## Lattice parameter a and minimum direct gap in crystals of space group I-42m that contain tellurium

VASP calculations with HSE06 provided the lattice parameter a and minimum direct gap of the 13 crystals of space group I-42m that contain tellurium in the table.

| crystal | a (Å) | minimum direct gap (eV) |
|---|---|---|
| GaAgHg2Te4 | 6.47 | 0.551 |
| NbCu3Te4 | 6.05 | 0.852 |
| CdAg2GeTe4 | 6.35 | 0.570 |
| In4GeSb2Te | 6.48 | 0.304 |
| NaAlCd2Te4 | 6.76 | 2.000 |
| Mg2AlCuTe4 | 6.25 | 2.518 |
| AlCd2CuTe4 | 6.30 | 1.787 |
| ZnCu2SiTe4 | 5.99 | 1.175 |
| In4GeP2Te | 6.13 | 0.579 |
| CdCu2SiTe4 | 6.16 | 1.313 |
| AlCd2AuTe4 | 6.40 | 1.269 |
| LiAlCd2Te4 | 6.48 | 2.385 |
| AlCd2AgTe4 | 6.48 | 1.760 |

For these crystals, the minimum direct gap and the lattice parameter a appear unrelated. For AlCd2CuTe4 6.30 Å, AlCd2AgTe4 6.48 Å, AlCd2AuTe4 6.40 Å, which differ only in one element taken from successive periods of the same group, the lattice parameter a varies without a steady trend. NaAlCd2Te4 has the largest lattice parameter a in the table, 6.76 Å. The smallest value, 5.99 Å, belongs to ZnCu2SiTe4. For the 5 crystals that contain copper, the lattice parameter a averages 6.15 Å. The remaining crystals average 6.44 Å.